The table below lists distance to the site's neighbours, change in volume per atom and substitution energy for 11 copper-doped crystals, all calculated with PET-OMat-S in UPET 0.3.1.

```
crystal	crystal structure	defect	mean distance to neighbours (Å)	change in volume (%)	substitution energy (eV)
ZrHg3	Cu3Au type	Cu-doped, cell of 32 atoms	3.1159	-0.5	1.4
Ti3NbSi2Ge2	Pm	Cu-doped, cell of 32 atoms	2.8063	-0.9	0.7
LiAg	R-3m	Cu-doped, cell of 32 atoms	2.8001	-0.9	0.3
Ti2PdPt9	P4/mmm	Cu-doped, cell of 24 atoms	2.7412	-0.8	0.4
PtSb2	Pa-3	Cu-doped, cell of 24 atoms	2.7021	-0.1	1.7
YIr2	cubic Laves	Cu-doped, cell of 24 atoms	2.6570	-0.6	0.7
AlFe3	Fm-3m	Cu-doped, cell of 32 atoms	2.4843	0.3	0.6
MgCdSn2O6	R3	Cu-doped, cell of 40 atoms	2.1930	0.2	5.2
HfO2	P2_1/c	Cu-doped, cell of 24 atoms	2.1715	-1.0	11.6
In2O3	R-3c	Cu-doped, cell of 30 atoms	2.1112	-1.9	3.7
BaMgF4	Cmc2_1	Cu-doped, cell of 24 atoms	2.0850	0.3	6.0
```

As a rule, crystals with a higher substitution energy here have a smaller distance to the site's neighbours, though not every pair follows it. The tendency does not hold for Cu-doped ZrHg3 compared with Cu-doped Ti2PdPt9. Although the substitution energy of Cu-doped ZrHg3 is higher, at 1.4 eV against 0.4 eV, its distance to the site's neighbours of 3.1159 Å is larger than the 2.7412 Å of Cu-doped Ti2PdPt9. Of all entries, Cu-doped ZrHg3 has the largest distance to the site's neighbours, at 3.1159 Å, and Cu-doped BaMgF4 the smallest, at 2.0850 Å. Defect energies here are for neutral defects, with atoms taken from or given to the pure elements.